# Minimum direct gap, density and mean nearest-neighbour distance calculated for crystals of space group P3m1

We calculated the minimum direct gap, density and mean nearest-neighbour distance of 10 crystals of space group P3m1 with rSCAN, using VASP, and collect the results in the table below. The mean atomic mass is determined by the composition and is therefore not an outcome of the calculations.

| crystal | mean atomic mass (u) | minimum direct gap (eV) | density (g/cm³) | mean nearest-neighbour distance (Å) |
|---|---|---|---|---|
| La5AlO9 | 57.7 | 3.3 | 6.309 | 2.30 |
| CdPbSe2 | 119.4 | 1.9 | 5.868 | 2.73 |
| CdPbTe2 | 143.7 | 1.6 | 5.814 | 2.91 |
| ZnCdSe2 | 83.9 | 1.2 | 5.413 | 2.51 |
| Ga2InAs3 | 79.8 | 0.2 | 5.372 | 2.48 |
| CdPbS2 | 95.9 | 2.1 | 5.326 | 2.62 |
| ScAl2InN4 | 33.7 | 2.1 | 4.429 | 1.94 |
| MgZn3Se2S2 | 55.3 | 2.1 | 4.200 | 2.40 |
| Si3Sn | 50.7 | 0.3 | 3.582 | 2.42 |
| AlBN2 | 16.5 | 5.7 | 3.341 | 1.64 |

- Of all entries, the density is highest for La5AlO9, at 6.309 g/cm³, and lowest for AlBN2, at 3.341 g/cm³.
- In general, the mean atomic mass increases with the density, so that a higher density mostly goes along with a higher mean atomic mass.
- Comparing La5AlO9 and CdPbS2 shows a deviation from this behaviour, since La5AlO9 combines a higher density (6.309 g/cm³ against 5.326 g/cm³) with a mean atomic mass that is lower (57.7 u against 95.9 u).
- CdPbS2 has the heavier atoms, yet it is less dense than La5AlO9. The reason is the volume per atom, 29.910 Å³ for CdPbS2 and 15.186 Å³ for La5AlO9, which rises by more than the mass does, and density is simply the mean atomic mass divided by this volume.
- The steps down the group in the series CdPbS2 5.326 g/cm³, CdPbSe2 5.868 g/cm³, CdPbTe2 5.814 g/cm³ do not produce a uniform change in the density.
- Separating the 4 crystals that contain cadmium from the rest gives mean values of the density of 5.605 g/cm³ and 4.539 g/cm³, respectively.